The values of minimum direct gaps shown here for 9 crystals of space group P4/mmm were obtained from calculations with MS2, run in VASP. The calculations start from structures that had previously been relaxed with PBE. The mean atomic mass in the table comes from the formula of each crystal rather than from the calculations.

```
crystal     minimum direct gap (eV)  mean atomic mass (u)
BaCaZr2O6                       3.9                    46
LaScAl2O6                       2.9                    33
Cs2CaSnBr6                      1.4                    90
Sr2InAgO4                       2.0                    58
Ca2ZrTiO6                       2.8                    32
CaCdF4                          4.5                    38
ZrSnPb2O6                       2.4                    72
TiSnPb2O6                       2.3                    68
HfSnPb2O6                       2.5                    81
```

- On the whole, mean atomic mass and minimum direct gap move in opposite directions here: where the mean atomic mass is higher, the minimum direct gap is mostly smaller.
- The tendency does not hold for HfSnPb2O6 and Sr2InAgO4. Although the mean atomic mass of HfSnPb2O6 is higher (81 u compared with 58 u), its minimum direct gap of 2.5 eV is larger than the 2.0 eV of Sr2InAgO4.
- Of the crystals in the table, 4 contain tin. Their mean minimum direct gap is 2.1 eV, against 3.2 eV for the others.